## Band gaps of crystals that contain oxygen: calculated values

Below are 6 crystals that contain oxygen. Their band gaps were computed at the revPBE level with Elk. All crystal structures had been optimized with PBE before the calculations. One column is not a calculated result. The mean atomic mass follows from the formula of each crystal.

```
crystal           structure  band gap (eV)  mean atomic mass (u)
BaCr2Bi2O            P4/mmm          0.000                112.55
TiO2               P4_2/mnm          1.857                 26.62
PbZrO3     cubic perovskite          2.401                 69.28
WO3               ReO3 type          0.647                 57.96
HfO2               P4_2/mnm          4.014                 70.16
ZrO2               P4_2/mnm          3.595                 41.07
```

- Look at the column for the band gap. Its largest entry, 4.014 eV, is that of HfO2. Its smallest entry, 0.000 eV, is that of BaCr2Bi2O.
- Now we compare the band gap with the mean atomic mass. In this table, no clear relation between them can be seen.
- Look at TiO2 1.857 eV, ZrO2 3.595 eV, HfO2 4.014 eV. The crystals differ only in one element, which descends its group. The band gap increases throughout.